### Calculated density and maximum atomic spin moment of crystals that contain oxygen

In what follows, 18 crystals that contain oxygen are compared by their density and maximum atomic spin moment, all calculated with PBEsol in the unnamed code. These calculations leave open whether all of the crystals can be made. Some of them exist only on paper.

| crystal | structure | density (g/cm³) | max. spin moment of an atom (μB) |
|---|---|---|---|
| NbVIr2O8 | Immm | 8.528 | 0.7 |
| DyNbO4 | P2/c | 7.316 | 4.9 |
| GdY3Ga4O12 | Pm | 6.764 | 6.9 |
| Ir3WO8 | Immm | 11.439 | 0.3 |
| Pr2SeO2 | P-3m1 | 7.106 | 1.8 |
| Mg3MnO4 | C2/m | 4.112 | 4.0 |
| GdGa3O6 | R3 | 7.156 | 6.8 |
| MoO2 | P4_2/mnm | 6.307 | 1.2 |
| Sr3Ti2RuO9 | P-3m1 | 5.661 | 1.0 |
| Ba2MnCrO6 | P4/mmm | 6.766 | 2.6 |
| Zn5Cd2CuO8 | P3m1 | 6.097 | 0.3 |
| TiMnO4 | Pmn2_1 | 4.380 | 2.4 |
| Ca2Cr2O5 | Pbam | 4.278 | 2.2 |
| NiMoO3 | R-3 | 6.802 | 1.1 |
| DyTaO4 | P2/c | 9.276 | 4.9 |
| La2MnZnO6 | R-3 | 7.090 | 2.5 |
| Ba2CuP2O8 | C2/m | 4.281 | 0.6 |
| SrMnOsO4 | I4mm | 7.463 | 3.8 |

For GdY3Ga4O12 and NiMoO3, the density is close (6.764 g/cm³ and 6.802 g/cm³), whereas the maximum atomic spin moment is not (6.9 μB and 1.1 μB). No clear connection between the density and the maximum atomic spin moment appears in these data.